## Change in volume per atom, substitution energy, distance to the site's neighbours and density of states near the Fermi level of point defects in crystals that contain yttrium

Here you find 10 point defects in crystals that contain yttrium, each with its change in volume per atom, substitution energy, distance to the site's neighbours and density of states near the Fermi level. These numbers come from HSE06 calculations run in the unnamed plane-wave code.

```
crystal	crystal structure	defect	change in volume (%)	substitution energy (eV)	mean distance to neighbours (Å)	DOS within 0.4 eV of the Fermi level (states/eV per atom)
YB6	Pm-3m	Al-doped, cell of 28 atoms	6.81	3.65	2.01	0.119
Y4ScAs5	I4/m	Hf-doped, cell of 40 atoms	-0.52	0.64	2.78	0.093
Y3SnC	Pm-3m	O-doped, cell of 35 atoms	-1.10	-3.79	2.45	0.430
YZrN2	R-3m	Hf-doped, cell of 28 atoms	-0.19	0.02	2.27	0.181
YB4	P4/mbm	P-doped, cell of 40 atoms	2.49	3.73	1.89	0.108
YC2	I4/mmm	Ge-doped, cell of 24 atoms	3.35	2.10	1.80	0.227
YSi2	I4_1/amd	Al-doped, cell of 30 atoms	0.68	-0.25	2.39	0.354
Y5Si3	P6_3/mcm	Ga-doped, cell of 32 atoms	0.69	0.51	3.22	0.427
Y4TaN5	I4	O-doped, cell of 40 atoms	-0.59	-2.13	2.43	0.189
Y4HfN5	I4/m	B-doped, cell of 30 atoms	2.18	3.83	2.42	0.086
```

The substitution energy and the density of states near the Fermi level tend to move in opposite directions: where the substitution energy is higher, the density of states near the Fermi level is usually lower. Ga-doped Y5Si3 and O-doped Y4TaN5 go against this tendency. With a substitution energy of 0.51 eV, Ga-doped Y5Si3 is above O-doped Y4TaN5 (−2.13 eV), while the density of states near the Fermi level of Ga-doped Y5Si3, 0.427 states/eV per atom, is higher than that of O-doped Y4TaN5, 0.189 states/eV per atom.